**Crystals of space group I2_12_12_1 that contain tin and their calculated lattice parameter a, formation energy and lattice parameter b**

For 8 crystals of space group I2_12_12_1 that contain tin, the following table gives the lattice parameter a, formation energy and lattice parameter b as calculated with PBEsol in the unnamed plane-wave code. The column for mean atomic mass comes from the formula alone and not from the calculations.

| crystal | a (Å) | formation energy (eV/atom) | mean atomic mass (u) | b (Å) |
|---|---|---|---|---|
| SiGe2SnC4 | 4.63 | 0.341 | 42.5 | 4.6381 |
| Si3Ge4Sn | 5.67 | 0.043 | 61.7 | 5.6828 |
| MgSnAsP | 5.93 | -0.281 | 62.2 | 6.0284 |
| ZnSnAsP | 5.71 | -0.165 | 72.5 | 5.7386 |
| SiGe2Sn | 5.83 | 0.060 | 73.0 | 5.8375 |
| ZnSnSbP | 5.91 | -0.053 | 84.2 | 5.9433 |
| CdSnAsP | 5.95 | -0.088 | 84.3 | 6.0219 |
| ZnSnBiP | 5.87 | 0.022 | 106.0 | 6.0379 |

The lattice parameter b is largest for ZnSnBiP, at 6.0379 Å, and smallest for SiGe2SnC4, at 4.6381 Å. In most cases, a crystal with a larger lattice parameter b also has a larger lattice parameter a. ZnSnBiP and CdSnAsP go against this tendency: ZnSnBiP has the larger lattice parameter b (6.0379 Å against 6.0219 Å), yet its lattice parameter a is smaller (5.87 Å against 5.95 Å). The mean lattice parameter b is 5.3861 Å among the 3 crystals that contain germanium and 5.9540 Å among the others. The series ZnSnAsP 5.7386 Å, ZnSnSbP 5.9433 Å, ZnSnBiP 6.0379 Å replaces one element by the next one down its group, and the lattice parameter b increases at every step. Whether every crystal in this list can be made remains open, since calculations like these do not address it. Some are known only on paper.